For 8 crystals of two elements, I computed the transverse speed of sound, longitudinal speed of sound and Poisson's ratio with LAMMPS 22 Jul 2025 at the EAM level, and the results are collected in the following table. The mean atomic mass in the table is not a result of the calculations but follows from the chemical formula.

| crystal | structure | transverse speed of sound (km/s) | longitudinal speed of sound (km/s) | mean atomic mass (u) | Poisson's ratio |
|---|---|---|---|---|---|
| Ta8Pd | I4/mmm | 2.0 | 4.091 | 172.7 | 0.3453 |
| Ag2Pt3 | C2/m | 1.9 | 4.208 | 160.2 | 0.3786 |
| Ag3Au2 | R-3m | 1.5 | 3.428 | 143.5 | 0.3759 |
| ZrAg5 | F-43m | 2.0 | 4.036 | 105.1 | 0.3458 |
| TaFe2 | cubic Laves | 2.7 | 5.295 | 97.5 | 0.3174 |
| Cu5Ag | P4/mmm | 1.8 | 4.035 | 70.9 | 0.3796 |
| Co7Cu | Cmm2 | 2.7 | 5.520 | 59.5 | 0.3377 |
| Fe3Co5 | Pmm2 | 2.8 | 5.730 | 57.8 | 0.3485 |

Among these crystals, the Poisson's ratio reaches its maximum of 0.3796 for Cu5Ag and its minimum of 0.3174 for TaFe2. A higher Poisson's ratio usually goes with a lower transverse speed of sound in this table. Fe3Co5 does not fit this tendency: its Poisson's ratio is higher than that of Ta8Pd (0.3485 against 0.3453), yet its transverse speed of sound is higher (2.8 km/s against 2.0 km/s).